## Mean nearest-neighbour distance and formation energy of crystals that contain titanium

Calculations with rev-vdW-DF2 in VASP 6.6.1 supply the mean nearest-neighbour distance and formation energy of 16 crystals that contain titanium, which the following table sets side by side. The formula alone fixes the mean atomic mass, so this column is not a computed result.

| crystal | structure | mean nearest-neighbour distance (Å) | formation energy (eV/atom) | mean atomic mass (u) |
|---|---|---|---|---|
| TiWTeS3 | P3m1 | 2.4787 | −0.9165 | 76 |
| Ti2MoSe4S2 | P3m1 | 2.4915 | −1.0081 | 64 |
| TiTeSe | P3m1 | 2.6218 | −0.9452 | 85 |
| TiMo3Se8 | P-6m2 | 2.5454 | −0.7576 | 81 |
| Ti3AlC | Pm-3m | 2.2533 | −0.6375 | 37 |
| TiCdNiTe4 | R3m | 2.7441 | −0.2641 | 104 |
| MgTiSe3 | P4mm | 2.4606 | −0.8151 | 62 |
| ZrTiSn2Se4S4 | P3m1 | 2.6176 | −0.9104 | 68 |
| Zr2TiMoSe8 | P2/m | 2.5981 | −1.0332 | 80 |
| TiZnO3 | R3c | 1.9008 | −2.5703 | 32 |
| TiTaSnS6 | R3 | 2.4285 | −1.0083 | 60 |
| TiWTe2S2 | P3m1 | 2.5389 | −0.7078 | 92 |
| Ti2TaMoSe8 | Pmm2 | 2.5664 | −0.8758 | 84 |
| TiWO4 | I-4m2 | 1.9616 | −2.5795 | 49 |
| Zr2TiSe6 | P-3m1 | 2.6529 | −1.2777 | 78 |
| TiSnSe4 | P-3m1 | 2.6511 | −0.7073 | 80 |

Crystals with a higher mean atomic mass mostly have a larger mean nearest-neighbour distance as well. The trend does not hold for TiWTe2S2 and Zr2TiSe6. The mean atomic mass of TiWTe2S2 (92 u) exceeds that of Zr2TiSe6 (78 u), while the mean nearest-neighbour distance of TiWTe2S2 (2.5389 Å) is smaller than the 2.6529 Å of Zr2TiSe6. TiCdNiTe4 has the largest mean nearest-neighbour distance in the table, 2.7441 Å, while TiZnO3 has the smallest, 1.9008 Å.

Whether every one of these crystals can be made is a question such calculations leave open. Some exist only on paper.